This section reports calculated values of the longitudinal speed of sound, transverse speed of sound and mean nearest-neighbour distance for 6 crystals that contain selenium. All calculations were carried out in VASP at the r2SCAN level.

| crystal | longitudinal speed of sound (km/s) | transverse speed of sound (km/s) | mean nearest-neighbour distance (Å) |
|---|---|---|---|
| Mg2TeSe (P-4m2) | 4.25 | 2.1 | 2.6467 |
| NbCu3Se4 (I-42m) | 4.02 | 1.7 | 2.4130 |
| TaSe4 (P4/mcc) | 3.89 | 2.3 | 2.5760 |
| PdPt3Te5Se3 (R3) | 3.75 | 1.7 | 2.6522 |
| MgCd2Te2Se (P3m1) | 3.53 | 1.7 | 2.7077 |
| Ca2InAgSe4 (I-42m) | 3.46 | 1.2 | 2.6760 |

- Among the entries, MgCd2Te2Se has the largest mean nearest-neighbour distance, at 2.7077 Å, and NbCu3Se4 has the smallest mean nearest-neighbour distance, at 2.4130 Å.
- The longitudinal speed of sound and the mean nearest-neighbour distance show a broad tendency to run in opposite directions. Crystals with a higher longitudinal speed of sound mostly have a smaller mean nearest-neighbour distance.
- A counterexample is provided by Mg2TeSe and NbCu3Se4. The former has the higher longitudinal speed of sound, 4.25 km/s as opposed to 4.02 km/s, but the larger mean nearest-neighbour distance, 2.6467 Å as opposed to 2.4130 Å.